What follows is a set of 13 films that contain sulfur, with the ionisation energy and minimum direct gap of each worked out by calculation with HSE06 in VASP. Before any of these values were calculated, the structures were relaxed using PBEsol.

\begin{tabular}{lrrrr}
\hline
crystal & crystal structure & film & ionisation energy (eV) & minimum direct gap (eV) \\
\hline
MgZn2S3(11-20) & P3m1 & 7.7 Å & 6.86 & 3.904 \\
MgZn2CdS4(11-20) & P3m1 & 9.8 Å & 6.85 & 3.574 \\
Mg5SeS4(11-20) & R3m & 6.0 Å & 6.64 & 3.912 \\
Mg2TeS(11-20) & – & 9 Å, S at the surface & 6.62 & 3.584 \\
ZnHgSeS(11-20) & P3m1 & 4.0 Å & 6.51 & 3.082 \\
ZnHgS2(11-20) & – & 8 Å, S at the surface & 6.48 & 2.428 \\
Zn2Hg2SeS3(11-20) & – & 8 Å, Se at the surface & 6.33 & 2.375 \\
TaCuS3(001) & Pnma & 11.7 Å & 6.17 & 1.210 \\
HgS(110) & zinc blende & 14.6 Å & 6.02 & 1.136 \\
In2TeS(100) & Pmn2\_1 & 8.4 Å & 5.79 & 1.520 \\
CdS(110) & rock salt & 9.5 Å & 5.36 & 0.585 \\
Sn2SeS(11-20) & R-3m & 4.1 Å & 5.23 & 2.033 \\
Pb4Se3S(110) & P4/mmm & 15.1 Å & 4.65 & 1.157 \\
\hline
\end{tabular}

A larger minimum direct gap tends to go with a higher ionisation energy in this table. One pair that breaks the pattern is Sn2SeS(11-20) and HgS(110). Although Sn2SeS(11-20) has a larger minimum direct gap (2.033 eV, compared with 1.136 eV for HgS(110)), its ionisation energy is lower (5.23 eV, compared with 6.02 eV). HgS(110) (1.136 eV) and Pb4Se3S(110) (1.157 eV) are a near match in minimum direct gap. In ionisation energy, however, they stand well apart, at 6.02 eV and 4.65 eV.